For 7 films that contain indium, we calculated the electron affinity, band gap and ionisation energy with LDA, using SIESTA, and gathered the results in the table. Before these calculations, the structures had been relaxed with PBEsol.

```
crystal,crystal structure,film,electron affinity (eV),band gap (eV),ionisation energy (eV)
GaInSbN(11-20),P3m1,3.9 Å,3.6,1.38,5.0
InTlSe2(101),I4/mcm,7.8 Å,3.8,1.28,5.0
Ga2InP3(100),I-4m2,3.9 Å,3.8,1.57,5.3
TaInO4(001),P2/c,7.8 Å,4.2,2.52,6.7
InAlN2(11-20),R3m,9.9 Å,4.4,1.01,5.4
YInTeSe(11-20),R3m,4.2 Å,3.5,1.67,5.1
GaInO3(0001),R-3,4.7 Å,4.2,1.39,5.6
```

Look down the table and a trend appears: crystals whose ionisation energy is higher usually have an electron affinity that is larger. Compare TaInO4(001) with InAlN2(11-20). TaInO4(001) has a higher ionisation energy, 6.7 eV against 5.4 eV, and still its electron affinity, at 4.2 eV, is smaller than that of InAlN2(11-20), at 4.4 eV.